Here you will find calculated values of the density and density of states near the Fermi level for 9 crystals of space group P4/mmm. The calculations were done with r2SCAN in GPAW 26.7.0.

```
crystal     density (g/cm³)  DOS within 0.2 eV of the Fermi level (states/eV per atom)
CuAgPt2               15.53                                                       0.66
TaCo6W                12.92                                                       0.84
Fe3Co2Ni               8.28                                                       0.81
RbRu2BiO6              8.06                                                       0.40
ZrHfCo4Si4             7.74                                                       0.44
IrWO6                  7.37                                                       0.38
CdSb                   7.03                                                       0.45
Sr2ZrRuO6              5.82                                                       0.20
LiZnH2                 3.39                                                       0.15
```

The density of states near the Fermi level ranges from 0.15 states/eV per atom for LiZnH2 to 0.84 states/eV per atom for TaCo6W. Looking at the density and the density of states near the Fermi level side by side, the two tend to rise together. RbRu2BiO6 and CdSb go against this tendency. The density of RbRu2BiO6 (8.06 g/cm³) is higher than that of CdSb (7.03 g/cm³), yet its density of states near the Fermi level (0.40 states/eV per atom) is lower than the density of states near the Fermi level of CdSb (0.45 states/eV per atom). Among the crystals, 3 contain cobalt. Their mean density of states near the Fermi level is 0.70 states/eV per atom, compared with 0.37 states/eV per atom for the others.